**Longitudinal speed of sound, elastic constant C12 and Young's modulus across crystals of two elements**

The longitudinal speed of sound, elastic constant C12 and Young's modulus of 13 crystals of two elements were calculated with MACE-MPA-0 in MACE 0.3.16 and are gathered in the table that follows.

```
crystal	structure	longitudinal speed of sound (km/s)	C12 (GPa)	Young's modulus (GPa)
SiPb3	R3m	2.37	28.82	16.6
MgIn3	Cu3Au type	2.83	31.03	25.2
CdTe	wurtzite	3.00	28.60	31.4
KC	I4_1/acd	5.58	26.69	35.2
AlTe	rock salt	3.70	8.49	59.9
GaAs	rock salt	4.38	33.64	91.7
YAs	rock salt	5.12	28.74	123.2
NiSb	NiAs type	4.68	90.00	146.1
Cu3Pd	Cu3Au type	4.76	122.14	148.5
YP	rock salt	6.35	32.48	152.8
CeO	rock salt	5.74	119.79	184.9
FeNi	P4/mmm	5.95	80.23	224.4
TaN	NiAs type	6.12	291.30	433.0
```

The Young's modulus ranges from 16.6 GPa for SiPb3 to 433.0 GPa for TaN. Crystals with a higher Young's modulus tend to have a higher longitudinal speed of sound as well, though the trend is not strict. Not every pair follows it, however. For NiSb the Young's modulus is 146.1 GPa and for KC it is 35.2 GPa, so NiSb has the higher Young's modulus, but its longitudinal speed of sound of 4.68 km/s is lower than the 5.58 km/s found for KC.